### A table of density and density of states near the Fermi level for crystals that contain cobalt

We calculated the density and density of states near the Fermi level of 20 crystals that contain cobalt with r2SCAN in the unnamed code, and the results are listed below.

```
crystal                   density (g/cm³)  DOS within 0.2 eV of the Fermi level (states/eV per atom)
TaAlCoIr (P4mm)                     13.97                                                       0.56
CoPt3Si2Ge2 (Pm)                    11.89                                                       0.28
CoPtSiGe (Pm)                       10.52                                                       0.18
NbCoRu (Imma)                       10.05                                                       1.31
NbGaCo2 (P4/mmm)                     9.19                                                       0.64
CoAuSn4 (P4/mmm)                     9.13                                                       0.44
CoNi (CsCl type)                     8.91                                                       1.12
CoPdO2 (R-3m)                        8.01                                                       0.12
CoH (rock salt)                      7.96                                                       0.44
ThCoSi3 (I4mm)                       7.63                                                       0.31
CoNiSiGe (Pmc2_1)                    7.31                                                       0.30
CoNiSiGe (P2_1/m)                    7.27                                                       0.26
Ti3Co2Cu (P4/mmm)                    6.77                                                       1.16
CoN (zinc blende)                    6.47                                                       0.72
CoS (NiAs type)                      6.13                                                       0.56
Co2PdSi6 (P-3m1)                     5.36                                                       0.23
Co2NiSi6 (P-3m1)                     5.05                                                       0.21
FeCoSi4 (R-3m)                       4.98                                                       0.55
Ba3Co (Cmmm)                         4.13                                                       0.94
KCoF3 (cubic perovskite)             3.91                                                       0.93
```

The density does not follow the density of states near the Fermi level in any obvious way across this set of crystals. Of all the crystals in the table, TaAlCoIr has the highest density at 13.97 g/cm³, while KCoF3 has the lowest density at 3.91 g/cm³.

These results do not show whether each crystal can be made. Some of them exist only on paper so far.